Band gap on the k-point mesh and formation energy of crystals that contain fluorine

Listed below are 12 crystals that contain fluorine together with their band gap on the k-point mesh and formation energy, as obtained from calculations with PBE+U in VASP 6.6.1. Zero stands for any gap under 0.1 eV.

```
crystal	structure	gap on the k-point mesh (eV)	formation energy (eV/atom)
Ni3BiF12	Im-3m	0.00	-2.068
SrCaCr2F10	I4/mmm	1.80	-3.323
KCoCu2F7	C2/c	0.54	-2.207
K6TiV2F18	P-3m1	2.02	-3.260
RbCrF5	P1	1.81	-2.891
LiV2OF7	Cm	1.98	-2.980
TiCr2Ag6F18	P-3m1	0.00	-2.264
KZr2MnF11	P-1	4.75	-3.785
YV2F11	I4/mcm	1.92	-3.394
LiScCoF6	P4_2nm	3.60	-3.406
NiCu4F7	F-43m	0.00	-1.593
V2Cu3AgF12	Cmmm	0.00	-2.305
```

Ordering the crystals by formation energy shows that the band gap on the k-point mesh mostly runs the other way. Those with a higher formation energy usually have a smaller band gap on the k-point mesh. The trend does not hold for all pairs. The formation energy of KCoCu2F7 is higher than that of V2Cu3AgF12 (-2.207 eV/atom against -2.305 eV/atom), but its band gap on the k-point mesh is larger (0.54 eV against 0.00 eV).

K6TiV2F18 and YV2F11 also depart from the tendency. The formation energy of K6TiV2F18 is higher (-3.260 eV/atom compared with -3.394 eV/atom), but its band gap on the k-point mesh is larger, at 2.02 eV against 1.92 eV for YV2F11. Taken as a group, the 3 crystals that contain copper have a mean formation energy of -2.035 eV/atom, against -3.041 eV/atom for the rest of the table. The highest formation energy in the table belongs to NiCu4F7 (-1.593 eV/atom), whereas the lowest formation energy is found for KZr2MnF11 (-3.785 eV/atom).